**Calculated distance to the site's neighbours and gap between filled and empty levels for boron-doped crystals**

Table of distance to the site's neighbours and gap between filled and empty levels, calculated with PBEsol in the unnamed code, covering 15 boron-doped crystals.

```
crystal     crystal structure                     defect  mean distance to neighbours (Å)  gap between filled and empty levels (eV)
GeN2                     Pa-3  B-doped, cell of 24 atoms                           1.4154                                      0.00
SrSiO3                   C2/c  B-doped, cell of 30 atoms                           1.4689                                      0.47
ScGaSiGeO7                 P1  B-doped, cell of 44 atoms                           1.4807                                      0.23
Th2SiGeO8               I-4m2  B-doped, cell of 48 atoms                           1.4926                                      0.09
Mg2SiO4                 P-3m1  B-doped, cell of 42 atoms                           1.4977                                      0.29
Ba3SiO5                I4/mcm  B-doped, cell of 72 atoms                           1.5149                                      0.00
GaN               zinc blende  B-doped, cell of 32 atoms                           1.6458                                      1.87
GeS2                     Fdd2  B-doped, cell of 36 atoms                           1.9187                                      0.14
Al6C3N2                  R-3m  B-doped, cell of 44 atoms                           2.0090                                      0.00
BeSnAsP                    Cc  B-doped, cell of 32 atoms                           2.0546                                      0.00
Al5Ga3AsP7                R3m  B-doped, cell of 48 atoms                           2.0615                                      1.19
GaCuSe2                 I-42d  B-doped, cell of 40 atoms                           2.1047                                      0.25
Zn3Ga2Se6                  R3  B-doped, cell of 33 atoms                           2.1078                                      0.00
LiNbO3                    R3c  B-doped, cell of 40 atoms                           2.1542                                      0.00
GaSb              zinc blende  B-doped, cell of 32 atoms                           2.3343                                      0.08
```

The distance to the site's neighbours hardly differs between B-doped BeSnAsP (2.0546 Å) and B-doped Al5Ga3AsP7 (2.0615 Å), yet the gap between filled and empty levels does: 0.00 eV against 1.19 eV. The gap between filled and empty levels does not follow the distance to the site's neighbours in any obvious way across these crystals. Split by whether they contain gallium: 6 crystals do, with a mean gap between filled and empty levels of 0.60 eV, and the rest average 0.11 eV.